Summary of elastic constant C12, elastic constant C11 and maximum zone-centre phonon frequency without LO shift for crystals of space group F-43m

For 13 crystals of space group F-43m, the elastic constant C12, elastic constant C11 and maximum zone-centre phonon frequency without LO shift were calculated with PET-MAD-S 1.6, using UPET 0.3.1, and are summarised in the table.

```
crystal   C12 (GPa)  C11 (GPa)  max. phonon at Γ, no LO shift (cm⁻¹)
Na2CdGe       24.99         48                                193.99
CaLiTl2       33.63         25                                239.17
CaLiIn2       36.34         40                                250.87
CaLiGa2       39.49         65                                292.37
ZrHfAl4       45.71        258                                484.51
LiIn2Ag       52.03         38                                234.49
LiIn2Cu       61.54         42                                257.41
Mg2AlPd       73.00         95                                324.97
Ag2HgGe       81.61         56                                 97.90
InCu4Sn       84.52        120                                270.47
LiInPtSn      86.18         98                                288.11
TiCu4Ru      106.86        299                                390.29
TiAgPdSi     138.03        158                                245.38
```

A higher elastic constant C11 mostly goes with a higher elastic constant C12. One departure from this is found for ZrHfAl4 compared with Ag2HgGe. The elastic constant C11 is higher for ZrHfAl4 (258 GPa against 56 GPa), but the elastic constant C12 is lower (45.71 GPa against 81.61 GPa). Averaged over the 3 crystals that contain calcium, the elastic constant C12 is 36.49 GPa. For the remaining crystals the average is 75.45 GPa.